# Crystals that contain lithium: volume per atom and maximum zone-centre phonon frequency without LO shift

What follows is a table of volume per atom and maximum zone-centre phonon frequency without LO shift for 14 crystals that contain lithium, computed with MACE-MPA-0 in MACE. The mean atomic mass is not a result of the calculations. It follows directly from the formula.

| crystal | volume per atom (Å³) | mean atomic mass (u) | max. phonon at Γ, no LO shift (cm⁻¹) |
|---|---|---|---|
| Li4Hf2SiGeO10 (P-4m2) | 11.36 | 36 | 899.0 |
| LiZnSn2 (P-3m1) | 22.14 | 77 | 370.5 |
| LiMgHBr2 (P2/m) | 20.68 | 38 | 1386.1 |
| LiAu2Sn2Pb (R3m) | 25.03 | 141 | 229.0 |
| LiInO2 (P6_3/mmc) | 14.00 | 38 | 834.6 |
| Li4Zn2SiGeO8 (Pm) | 11.01 | 24 | 834.0 |
| CsLi2Sb (Heusler) | 27.75 | 67 | 197.4 |
| Li6FePb2 (P-62m) | 19.52 | 57 | 309.1 |
| NaLiTa2Se6 (R3) | 24.03 | 87 | 259.0 |
| NaLiNi2O4 (P2/m) | 9.26 | 26 | 473.3 |
| CaLi6Cl8 (Fm-3m) | 19.45 | 24 | 368.9 |
| LiScO2 (P4_12_12) | 13.32 | 21 | 618.9 |
| Li4AlGa3O8 (P-3m1) | 10.98 | 24 | 884.1 |
| LiSbTe2 (P-3m1) | 28.73 | 96 | 198.8 |

The maximum zone-centre phonon frequency without LO shift is highest for LiMgHBr2 (1386.1 cm⁻¹) and lowest for CsLi2Sb (197.4 cm⁻¹). On the whole, the volume per atom goes down as the maximum zone-centre phonon frequency without LO shift goes up: where the maximum zone-centre phonon frequency without LO shift is higher, the volume per atom is mostly smaller. Compare LiMgHBr2 with NaLiNi2O4: the maximum zone-centre phonon frequency without LO shift is 1386.1 cm⁻¹ for LiMgHBr2 and 473.3 cm⁻¹ for NaLiNi2O4, so LiMgHBr2 has the higher maximum zone-centre phonon frequency without LO shift. Even so, its volume per atom of 20.68 Å³ is larger than the 9.26 Å³ of NaLiNi2O4.